**Films with (100) faces that contain oxygen: net spin moment per atom and density of states near the Fermi level**

The table lists the net spin moment per atom and density of states near the Fermi level of 6 films with (100) faces that contain oxygen, all calculated with PW91 in GPAW. The crystal structures were relaxed beforehand with PBEsol, a different method from the one used here.

```json
[
  {"crystal": "MoO2(100)", "film": "9 Å, O at the surface", "net moment per atom (μB)": 0.48, "DOS within 0.2 eV of the Fermi level (states/eV per atom)": 0.72},
  {"crystal": "V5Se2O8(100)", "film": "11 Å, Se at the surface", "net moment per atom (μB)": 0.34, "DOS within 0.2 eV of the Fermi level (states/eV per atom)": 0.46},
  {"crystal": "V5S2O8(100)", "film": "11 Å, S at the surface", "net moment per atom (μB)": 0.33, "DOS within 0.2 eV of the Fermi level (states/eV per atom)": 0.45},
  {"crystal": "VO2(100)", "film": "11 Å, O at the surface", "net moment per atom (μB)": 0.33, "DOS within 0.2 eV of the Fermi level (states/eV per atom)": 0.45},
  {"crystal": "Mo2SeO3(100)", "film": "9 Å, Se at the surface", "net moment per atom (μB)": 0.32, "DOS within 0.2 eV of the Fermi level (states/eV per atom)": 0.42},
  {"crystal": "Mo2SO3(100)", "film": "9 Å, S at the surface", "net moment per atom (μB)": 0.32, "DOS within 0.2 eV of the Fermi level (states/eV per atom)": 0.40}
]
```

As the density of states near the Fermi level goes up, the net spin moment per atom mostly goes up with it.